Table of density of states near the Fermi level and mean nearest-neighbour distance: crystals of three elements

This table holds calculated density of states near the Fermi level and mean nearest-neighbour distance for 9 crystals of three elements. The calculations were done in Quantum ESPRESSO at the BLYP level. Unlike the other columns, the mean atomic mass is taken from the formula, not from the calculations.

| crystal | DOS within 0.2 eV of the Fermi level (states/eV per atom) | mean atomic mass (u) | mean nearest-neighbour distance (Å) |
|---|---|---|---|
| Fe3PdN (Pm-3m) | 0.8 | 58 | 2.1250 |
| Ti2PtSi2 (P4/mbm) | 0.7 | 69 | 2.4971 |
| WMoN2 (P-6m2) | 0.6 | 77 | 2.2065 |
| TiIrSi2 (P4/mmm) | 0.6 | 74 | 2.7010 |
| Ta2CN (P-6m2) | 0.5 | 97 | 2.2720 |
| TiNiSi2 (P4/mmm) | 0.5 | 41 | 2.6480 |
| Ta3NbC4 (Cmmm) | 0.4 | 85 | 2.2559 |
| TiTa3C4 (Cmmm) | 0.3 | 80 | 2.2417 |
| Ta3AlC4 (Cmmm) | 0.3 | 77 | 2.2259 |

Of the crystals in the table, TiIrSi2 has the largest mean nearest-neighbour distance (2.7010 Å) and Fe3PdN the smallest (2.1250 Å). In this table, the mean nearest-neighbour distance and the mean atomic mass show no clear relation.